## Band gap, volume per atom and density across crystals of space group Cm

Here we give the band gap, volume per atom and density for 13 crystals of space group Cm. These are calculated values, obtained with PBE+D3 in CP2K.

| crystal | band gap (eV) | volume per atom (Å³) | density (g/cm³) |
|---|---|---|---|
| Ca4B3SbO10 | 2.7 | 13.04 | 3.356 |
| MgZn3S4 | 2.3 | 20.43 | 3.542 |
| MgZnO2 | 1.7 | 12.34 | 4.094 |
| Al6Sb5As | 0.9 | 28.68 | 4.079 |
| CuAg2TeS3I | 0.8 | 24.43 | 5.352 |
| Al3InSb2AsP | 0.8 | 26.95 | 4.199 |
| Al7InSb4As2P2 | 0.7 | 26.24 | 3.966 |
| Bi4TeSe2S3 | 0.5 | 28.55 | 7.083 |
| Bi2Sb2Te3S3 | 0.4 | 29.30 | 6.462 |
| Al5In3Sb4As2P2 | 0.4 | 27.59 | 4.432 |
| Bi3SbTe3Se2S | 0.3 | 31.12 | 7.051 |
| Ga4In2As3N3 | 0.0 | 18.39 | 5.833 |
| GeSn2Sb | 0.0 | 26.41 | 6.789 |

On the whole, the larger the band gap, the lower the density. Bi4TeSe2S3 goes against the trend when set beside Ga4In2As3N3. Its band gap is larger, 0.5 eV against 0.0 eV, while its density is higher, 7.083 g/cm³ against 5.833 g/cm³. The highest density in the table, 7.083 g/cm³, is found for Bi4TeSe2S3. At the other end, Ca4B3SbO10 has the lowest density, 3.356 g/cm³.